Calculated values of electron affinity, ionisation energy and band gap are given below for 6 films that contain oxygen. All calculations used RPBE and were run in Quantum ESPRESSO. The crystal structures were relaxed beforehand with PBE.

```
crystal      crystal structure    film  electron affinity (eV)  ionisation energy (eV)  band gap (eV)
Rh2O3(0001)               R-3c   7.0 Å                   4.436                   4.762            0.3
ZnO(10-10)            wurtzite  11.4 Å                   4.640                   5.670            1.0
Ga2O3(100)                C2/m  12.1 Å                   4.718                   6.917            2.2
SiGeO4(001)             P2_1/c   9.4 Å                   4.274                   6.992            2.7
ZnWO4(001)                P2/c  10.0 Å                   4.321                   7.623            3.3
SiO2(001)             P4_12_12  10.7 Å                   4.354                   8.052            3.7
```

For ionisation energy, the extremes are SiO2(001) at 8.052 eV and Rh2O3(0001) at 4.762 eV, the former being the highest and the latter the lowest in the table. Without exception, each crystal holds the same rank for band gap as for ionisation energy.